Below are the maximum atomic spin moment and product of resistivity and mean free path of 13 crystals that contain cobalt, all calculated with PBE in VASP.

```
crystal    structure  max. spin moment of an atom (μB)  resistivity × mean free path (×10⁻¹⁶ Ω m²)
Co3Pd     Cu3Au type                               1.8                                       6.010
CoNiPt          I4mm                               1.9                                       6.280
CoNi2Pd        P-6m2                               1.8                                       6.372
Co2NiCu        P-6m2                               1.7                                       7.133
CoCu           P-3m1                               1.6                                       8.043
AlCoAgIr       F-43m                               1.2                                       9.143
FeCoPd          I4mm                               2.8                                       9.899
Al2Co2Cu      I4/mmm                               1.2                                      11.039
CdCo3N         Pm-3m                               1.1                                      11.357
AlCoCu2          R3m                               1.2                                      11.568
CoNiSi          P3m1                               0.1                                      11.912
TaNbCo2       P4/mmm                               1.4                                      12.348
GaCo       CsCl type                               0.0                                      14.283
```

GaCo has the largest product of resistivity and mean free path in the table, at 14.283 ×10⁻¹⁶ Ω m², and Co3Pd the smallest, at 6.010 ×10⁻¹⁶ Ω m². There is a tendency for a larger product of resistivity and mean free path to come with a smaller maximum atomic spin moment. Compare FeCoPd with Co2NiCu. The product of resistivity and mean free path of FeCoPd is larger (9.899 ×10⁻¹⁶ Ω m² against 7.133 ×10⁻¹⁶ Ω m²), and still its maximum atomic spin moment of 2.8 μB is larger than that of Co2NiCu, which is 1.7 μB. Likewise, TaNbCo2 has a larger product of resistivity and mean free path than CdCo3N, 12.348 ×10⁻¹⁶ Ω m² against 11.357 ×10⁻¹⁶ Ω m², but a larger maximum atomic spin moment, 1.4 μB against 1.1 μB. Averaged over the 3 crystals that contain palladium, the product of resistivity and mean free path comes to 7.427 ×10⁻¹⁶ Ω m². For the rest it is 10.311 ×10⁻¹⁶ Ω m².